We report density of states near the Fermi level, surface energy and work function of 16 films with (010) faces, all computed with PBEsol using VASP.

| crystal | crystal structure | film | DOS within 0.2 eV of the Fermi level (states/eV per atom) | surface energy (J/m²) | work function (eV) |
|---|---|---|---|---|---|
| TaWSi4(010) | Cmmm | 8.0 Å | 0.4 | 2.43 | 4.30 |
| Ni2Ge(010) | Pnma | 5.7 Å | 0.7 | 1.83 | 4.85 |
| NiPdGe2(010) | Pmn2_1 | 5.6 Å | 0.7 | 1.56 | 4.56 |
| NiPdSi2(010) | Pmmn | 4.9 Å | 0.5 | 1.58 | 4.50 |
| Ta2VC3(010) | C2/c | 4.6 Å | 0.6 | 3.48 | 4.30 |
| In2AuSn2(010) | Fmm2 | 7.3 Å | 0.5 | 0.48 | 4.24 |
| CoNiSi2(010) | Pmc2_1 | 17.2 Å | 0.4 | 3.30 | 4.26 |
| AlCuAg(010) | Imm2 | 4.8 Å | 0.4 | 1.50 | 4.30 |
| VGeSn(010) | Fdd2 | 11.2 Å | 0.9 | 1.11 | 4.33 |
| AgMo(010) | P2_1/m | 10.2 Å | 0.6 | 2.06 | 4.58 |
| Co2SbAs(010) | Cm | 11.0 Å | 0.7 | 1.38 | 4.92 |
| MnCrAs2(010) | Pmc2_1 | 12.2 Å | 0.7 | 2.29 | 3.85 |
| PdIrGe2(010) | Pmc2_1 | 12.4 Å | 0.2 | 1.70 | 4.46 |
| NiSn(010) | Pnma | 9.5 Å | 0.5 | 1.44 | 4.60 |
| Cu2Pt(010) | P2_1/m | 5.4 Å | 0.5 | 2.08 | 4.91 |
| InSn(010) | C2/m | 8.5 Å | 0.6 | 0.52 | 4.02 |

Sorting by work function reveals no consistent pattern in the density of states near the Fermi level. The work function ranges from 3.85 eV for MnCrAs2(010) to 4.92 eV for Co2SbAs(010).